The table lists the mean nearest-neighbour distance and density of 7 crystals that contain aluminium, calculated with PET-OMat-S in UPET. The mean atomic mass is fixed by the formula of each crystal.

| crystal | mean atomic mass (u) | mean nearest-neighbour distance (Å) | density (g/cm³) |
|---|---|---|---|
| TaAlCoRu (Pmmm) | 92 | 2.6274 | 10.85 |
| AlCuRh (P3m1) | 64 | 2.5345 | 7.80 |
| Al6Co3AgRu2 (P-3m1) | 54 | 2.5077 | 6.88 |
| AlGaSbP3 (P3m1) | 52 | 2.4252 | 3.59 |
| TiAlMoC (P-3m1) | 46 | 2.2790 | 5.55 |
| AlBiO3 (cubic perovskite) | 57 | 2.0516 | 8.67 |
| Sc2Al3InN6 (P31m) | 31 | 1.9581 | 3.99 |

Of all entries, TaAlCoRu has the largest mean nearest-neighbour distance (2.6274 Å) and Sc2Al3InN6 the smallest mean nearest-neighbour distance (1.9581 Å). In general, the mean nearest-neighbour distance is larger where the mean atomic mass is higher. Compared with AlGaSbP3, AlBiO3 goes against the tendency. Its mean atomic mass is higher (57 u against 52 u), but its mean nearest-neighbour distance is smaller (2.0516 Å against 2.4252 Å).